Values of lattice parameter c and shear modulus for crystals of space group P4/m that contain tin

This table covers 6 crystals of space group P4/m that contain tin. For each crystal it gives lattice parameter c and shear modulus, as calculated with MACE-MPA-0 in MACE.

| crystal | c (Å) | shear modulus (GPa) |
|---|---|---|
| Hf4AlNi4Sn | 3.338 | 56.71 |
| Sr2NbSnO6 | 4.156 | 70.22 |
| HfGe2SnO6 | 4.090 | 71.31 |
| HfCd2SnO6 | 4.050 | 74.68 |
| Sr2ZrSnO6 | 4.204 | 83.43 |
| Sr2HfSnO6 | 4.167 | 89.64 |

The lattice parameter c and the shear modulus tend to rise together in this table. The tendency fails for Sr2NbSnO6 and HfCd2SnO6. The lattice parameter c is 4.156 Å for Sr2NbSnO6 and 4.050 Å for HfCd2SnO6. The shear modulus is 70.22 GPa for Sr2NbSnO6 and 74.68 GPa for HfCd2SnO6, so that of Sr2NbSnO6 is lower. Split the table by whether the crystals contain strontium. The 3 that do have a mean lattice parameter c of 4.176 Å. The others have a mean of 3.826 Å. The lattice parameter c is largest for Sr2ZrSnO6 (4.204 Å). It is smallest for Hf4AlNi4Sn (3.338 Å).